## Results for crystals that contain nickel: density of states near the Fermi level, degree of spin polarisation near the Fermi level and Fermi velocity

Values of density of states near the Fermi level, degree of spin polarisation near the Fermi level and Fermi velocity for 15 crystals that contain nickel are given below. They were calculated with FLEUR at the PBEsol level. Before these calculations, all structures had been relaxed with PBE.

```
crystal   structure  DOS within 0.2 eV of the Fermi level (states/eV per atom)  degree of spin polarisation (%)  mean Fermi velocity (×10⁵ m/s)
CoNi2Pd       F-43m                                                      1.393                             77.1                           2.118
MnFeNi2        C2/m                                                      1.547                              8.8                           2.154
MnCoNiRu       Pmmm                                                      1.540                             33.8                           2.262
Ni2Pd          Immm                                                      1.706                             81.7                           2.334
Fe2CoNi      P4/mmm                                                      1.234                             73.4                           2.397
NiPt        WC type                                                      1.808                             75.5                           2.438
FeCo2Ni        R-3m                                                      1.196                             67.2                           2.553
CoNiPtRu       Pmmm                                                      1.603                              4.2                           2.589
Ni2PdPt        P4mm                                                      1.478                             59.1                           2.608
CoNi2Pd         R3m                                                      1.344                             72.5                           2.751
CoNi2Pt         R3m                                                      1.302                             72.4                           2.897
MnFeNiPt       Pmmm                                                      1.095                             38.5                           2.897
MnFeNi2      P4/mmm                                                      0.803                             37.4                           3.510
FeCoNiPt       Pmmm                                                      0.758                             49.9                           3.556
MnNi2Sn     Heusler                                                      0.654                             25.8                           4.462
```

- Crystals with a higher Fermi velocity mostly have a lower density of states near the Fermi level.
- An exception: NiPt has a higher Fermi velocity than CoNi2Pd (F-43m) (2.438 ×10⁵ m/s against 2.118 ×10⁵ m/s), yet its density of states near the Fermi level of 1.808 states/eV per atom is higher than the 1.393 states/eV per atom of CoNi2Pd (F-43m).
- MnNi2Sn and CoNi2Pd (F-43m) mark the two ends of the Fermi velocity range. The value is 4.462 ×10⁵ m/s for MnNi2Sn and 2.118 ×10⁵ m/s for CoNi2Pd (F-43m).
- Fe2CoNi and NiPt have nearly the same Fermi velocity, 2.397 ×10⁵ m/s and 2.438 ×10⁵ m/s. Their densities of states near the Fermi level differ clearly: 1.234 states/eV per atom against 1.808 states/eV per atom.